**Calculated band gaps of crystals that contain aluminium**

Runs with HSE06+D4 in the unnamed code give the band gaps of 15 crystals that contain aluminium shown below. Structure relaxation precedes these calculations and uses PBEsol. Mean atomic masses come from the chemical formulas, not from the calculations.

| crystal | structure | mean atomic mass (u) | band gap (eV) |
|---|---|---|---|
| Al2In4P3N3 | Cm | 54.02 | 0.00 |
| Al2In4Sb3P3 | Cm | 80.95 | 0.81 |
| AlGaIn4As6 | Cm | 83.79 | 0.86 |
| AlGa3In2As6 | P31m | 76.28 | 0.92 |
| Al2Ga3InAs6 | P31m | 68.96 | 1.31 |
| AlGa2In3N6 | Cm | 49.58 | 1.53 |
| Al2In4As3P3 | Cm | 69.24 | 1.56 |
| GaAlAs2 | P3m1 | 61.64 | 1.61 |
| InAlN2 | R3m | 42.45 | 1.94 |
| Al3As2P | Imm2 | 43.63 | 2.10 |
| GaAlP2 | P3m1 | 39.66 | 2.25 |
| Al2Ga3N5 | R3m | 33.32 | 3.61 |
| Al2SiO5 | Cmcm | 20.26 | 7.56 |
| Al2SiO5 | P-1 | 20.26 | 7.60 |
| Al2SiO5 | C2/c | 20.26 | 7.80 |

Across the table, mean atomic masses and band gaps mostly move in opposite directions. Exceptions exist, among them AlGa3In2As6 and Al2In4P3N3. The mean atomic mass of AlGa3In2As6 is higher (76.28 u versus 54.02 u), while its band gap is larger (0.92 eV versus 0.00 eV). Compare also GaAlAs2 with AlGa2In3N6: the higher mean atomic mass belongs to GaAlAs2 at 61.64 u, against 49.58 u for AlGa2In3N6, yet GaAlAs2 has the larger band gap, 1.61 eV against 1.53 eV.